**Computed values of minimum optical phonon frequency and elastic constant C12 for crystals of space group P4/nmm**

For 12 crystals of space group P4/nmm, the minimum optical phonon frequency and elastic constant C12 were calculated with SevenNet-l3i5 using SevenNet. The results are collected in the following table.

| crystal | min. optical phonon at Γ (cm⁻¹) | C12 (GPa) |
|---|---|---|
| CaZn2Ga2 | 34.2 | 44 |
| IrOsGe | 42.3 | 275 |
| ThBiSe | 37.4 | 83 |
| SrZn2Ga2 | 29.8 | 32 |
| PdIrGe | 54.3 | 100 |
| NaBiTeO | -37.1 | 53 |
| ZrWN | 35.1 | 201 |
| ZnPbPF | 19.8 | 45 |
| MgGaN | 77.7 | 27 |
| Pt2Sb | 21.0 | 125 |
| Gd2BiN | 34.7 | 119 |
| MgCdO2 | 75.6 | 91 |

No clear relation between the elastic constant C12 and the minimum optical phonon frequency is apparent in this table. Taking the 3 crystals that contain bismuth as a group gives a mean minimum optical phonon frequency of 11.7 cm⁻¹, compared with 43.3 cm⁻¹ for the rest of the table. Of the crystals in the table, MgGaN has the highest minimum optical phonon frequency (77.7 cm⁻¹) and NaBiTeO the lowest (-37.1 cm⁻¹).

Where a phonon frequency appears with a minus sign in the table, it represents an imaginary mode. The structure in question is therefore not stable in this arrangement.